### Worked example: formation energy, minimum direct gap and volume per atom of crystals that contain indium

The table lists the formation energy, minimum direct gap and volume per atom of 13 crystals that contain indium. All values were calculated with rSCAN in VASP.

| crystal | formation energy (eV/atom) | minimum direct gap (eV) | volume per atom (Å³) |
|---|---|---|---|
| InAlSb2 (P3m1) | -0.2330 | 0.80 | 32.3 |
| AlIn2Sb2P (I-4m2) | -0.2612 | 0.58 | 29.9 |
| Ga2InAs3 (P3m1) | -0.4072 | 0.24 | 24.7 |
| InBP2 (P-4m2) | -0.0166 | 0.69 | 17.8 |
| ScIn2N3 (P3m1) | -0.7239 | 1.03 | 15.2 |
| ScInN2 (P-4m2) | -0.9944 | 2.30 | 15.0 |
| YGaIn2N4 (Pm) | -0.6205 | 1.09 | 15.0 |
| YIn2N3 (P-3m1) | -0.6427 | 1.41 | 13.3 |
| ScInO3 (C2/m) | -2.8071 | 3.61 | 12.7 |
| YSc2InN4 (Pmm2) | -1.5537 | 1.15 | 12.5 |
| ScInO3 (R3c) | -2.8513 | 3.49 | 12.2 |
| Sc2GaInO6 (P-6m2) | -2.8529 | 3.14 | 12.0 |
| Al3Ga3In2N8 (Pm) | -0.8486 | 1.50 | 12.0 |

The volume per atom of ScInO3 (C2/m) is 12.7 Å³, close to the 12.5 Å³ of YSc2InN4. The formation energy, however, is -2.8071 eV/atom for ScInO3 (C2/m) and -1.5537 eV/atom for YSc2InN4. Sort the crystals by volume per atom. The formation energy then mostly grows as well. So a larger volume per atom tends to mean a higher formation energy. Not every pair follows the trend. Take ScInO3 (C2/m) and Al3Ga3In2N8, with a volume per atom of 12.7 Å³ and 12.0 Å³. The formation energy values are -2.8071 eV/atom and -0.8486 eV/atom. So the formation energy of ScInO3 (C2/m) is lower, against the trend. Now group the crystals. Those that contain aluminium number 3. Their volume per atom averages 24.7 Å³, against 15.0 Å³ for the others. Whether all of these crystals can be made is not shown by calculations of this kind. Some exist only on paper.